## Calculated band gap and surface energy of films that contain zinc

The table lists the band gap and surface energy of 13 films that contain zinc, calculated with LDA in SIESTA.

| crystal | crystal structure | film | band gap (eV) | surface energy (J/m²) |
|---|---|---|---|---|
| MnZnS2(110) | P4/mmm | 9.8 Å | 0.00 | 0.637 |
| LiZn(001) | Fd-3m | 8.9 Å | 0.00 | 1.337 |
| ZnHg2Te2Se(100) | Imm2 | 8.8 Å | 0.91 | 0.324 |
| MgZnO2(010) | Cm | 8.2 Å | 2.23 | 1.627 |
| ZnO(10-10) | wurtzite | 11.2 Å | 1.11 | 1.417 |
| BaZnAsF(100) | P4/nmm | 6.3 Å | 0.74 | 0.918 |
| ZnCdPt2(110) | P4/mmm | 4.1 Å | 0.00 | 2.075 |
| Zn2CdSe3(11-20) | P3m1 | 6.1 Å | 1.99 | 0.557 |
| ZnF2(001) | rutile | 4.7 Å | 4.31 | 1.243 |
| ZnSiSb2(11-20) | P3m1 | 6.5 Å | 0.00 | 0.457 |
| ZnSe(11-20) | wurtzite | 4.0 Å | 3.13 | 0.515 |
| ZnSnN2(11-20) | P-6m2 | 5.4 Å | 0.00 | 1.300 |
| Zn2Ni3Sn2(001) | C2/m | 14.1 Å | 0.00 | 1.768 |

Band gap varies independently of surface energy across the listed crystals, as far as the table shows. The surface energy averages 0.465 J/m² over the 3 entries that contain selenium and 1.278 J/m² over all other entries. The surface energy of ZnCdPt2(110), 2.075 J/m², is the maximum of the set. The minimum, 0.324 J/m², belongs to ZnHg2Te2Se(100).